Table of electron affinity, ionisation energy and minimum direct gap for films that contain aluminium

Here are calculated electron affinity, ionisation energy and minimum direct gap for 15 films that contain aluminium. The calculations were done with PBEsol in CP2K 2026.2. Structure relaxation was done earlier with r2SCAN, and I kept those structures here.

```
crystal             crystal structure    film  electron affinity (eV)  ionisation energy (eV)  minimum direct gap (eV)
AlGaAsN(11-20)                    R3m   5.4 Å                    4.79                   5.044                    0.590
AlInCu2O4(10-10)                P-3m1  10.6 Å                    4.68                   4.926                    0.660
Al2PN(11-20)                      R3m   8.7 Å                    4.43                   5.107                    0.880
Al5As3P2(11-20)                   R3m   7.9 Å                    4.42                   5.618                    1.408
Al2In3As3P2(010)                   Cm   8.3 Å                    3.93                   5.225                    1.441
Al3SbPN(010)                       Cm   3.6 Å                    3.87                   5.591                    1.996
Al2SbAs(11-20)                   P3m1  12.5 Å                    3.86                   4.816                    1.102
AlAs(11-20)                  wurtzite  14.0 Å                    3.83                   5.231                    1.690
Al4GaSb5(100)                    Imm2   4.4 Å                    3.82                   5.195                    1.420
NbAlO4(001)                      C2/m  18.5 Å                    3.75                   6.925                    3.252
Al4GaSb2As3(11-20)                R3m   4.2 Å                    3.74                   5.376                    1.741
AlGaIn3P5(11-20)                  R3m   4.0 Å                    3.73                   5.675                    2.074
Al2GaAs2P(11-20)                 P3m1   4.0 Å                    3.66                   5.581                    2.039
LaAlO3(11-20)                    R-3c   8.0 Å                    2.52                   6.213                    3.726
Li5AlO4(010)                     Pmmn  12.8 Å                    1.59                   4.906                    3.333
```

Of all entries, LaAlO3(11-20) has the largest minimum direct gap, at 3.726 eV, and AlGaAsN(11-20) has the smallest, at 0.590 eV. On the whole, electron affinity falls as minimum direct gap rises in this table, with some exceptions. Al3SbPN(010) does not fit the trend. Compared with Al4GaSb5(100), its minimum direct gap is larger (1.996 eV against 1.420 eV), while its electron affinity is larger (3.87 eV against 3.82 eV).